### Films that contain aluminium: ionisation energy and minimum direct gap

The table below lists ionisation energy and minimum direct gap for 9 films that contain aluminium. All values are calculated, using r2SCAN in VASP 6.6.1. I didn't relax the structures with the method used here. They had been relaxed with PBEsol beforehand.

\begin{tabular}{lrrrr}
\hline
crystal & crystal structure & film & ionisation energy (eV) & minimum direct gap (eV) \\
\hline
AlGaPN(11-20) & P3m1 & 5.2 Å & 5.6 & 1.7 \\
Al3In2B5N10(11-20) & – & 7 Å, In at the surface & 4.1 & 1.1 \\
Al4GaSb5(100) & Imm2 & 8.7 Å & 5.0 & 0.9 \\
ScAlN2(110) & P4/mmm & 8.6 Å & 3.7 & 1.8 \\
Al2O3(0001) & R-3c & 10.8 Å & 6.9 & 5.6 \\
AlP(110) & zinc blende & 15.5 Å & 6.0 & 1.9 \\
Al2Ga3P5(11-20) & R3m & 7.7 Å & 5.8 & 1.9 \\
AlIn4As5(100) & I-4m2 & 8.5 Å & 5.2 & 1.3 \\
AlGa3As2P2(11-20) & R3m & 7.9 Å & 5.5 & 1.8 \\
\hline
\end{tabular}

Minimum direct gap and ionisation energy tend to go together. Where the minimum direct gap is larger, the ionisation energy is usually higher too. The trend breaks for ScAlN2(110) and AlIn4As5(100). Their minimum direct gaps are 1.8 eV and 1.3 eV, their ionisation energies 3.7 eV and 5.2 eV. So ScAlN2(110) has the larger minimum direct gap but a lower ionisation energy. For minimum direct gap, Al2O3(0001) is at the top with 5.6 eV. Al4GaSb5(100) is at the bottom with 0.9 eV.